**Mean nearest-neighbour distance, density and formation energy of crystals of space group Cm that contain antimony**

Listed below are 7 crystals of space group Cm that contain antimony together with their mean nearest-neighbour distance, density and formation energy, each obtained from a PET-OMAD-S calculation in UPET 0.3.1. Some of the crystals considered exist only on paper, and calculations of this type give no indication of whether all of them can be made.

| crystal | mean nearest-neighbour distance (Å) | density (g/cm³) | formation energy (eV/atom) |
|---|---|---|---|
| K4Sb3Br3 | 3.05 | 3.54 | -0.956 |
| Al6Sb2As3P | 2.47 | 3.76 | -0.324 |
| Ga6SbAs3P2 | 2.41 | 5.06 | -0.290 |
| AlGa2InSb3As | 2.59 | 5.23 | -0.119 |
| AlIn3Sb4 | 2.74 | 5.39 | -0.079 |
| GeSnSb4Te8 | 2.87 | 6.32 | -0.054 |
| Ga2CdSnSb4 | 2.69 | 5.69 | -0.039 |

On balance, a higher formation energy goes with a higher density in this set. An exception is Ga2CdSnSb4 compared with GeSnSb4Te8: although the formation energy of Ga2CdSnSb4 is higher (-0.039 eV/atom against -0.054 eV/atom), its density is lower (5.69 g/cm³ against 6.32 g/cm³). Of the crystals listed, GeSnSb4Te8 has the highest density, at 6.32 g/cm³, and K4Sb3Br3 the lowest density, at 3.54 g/cm³.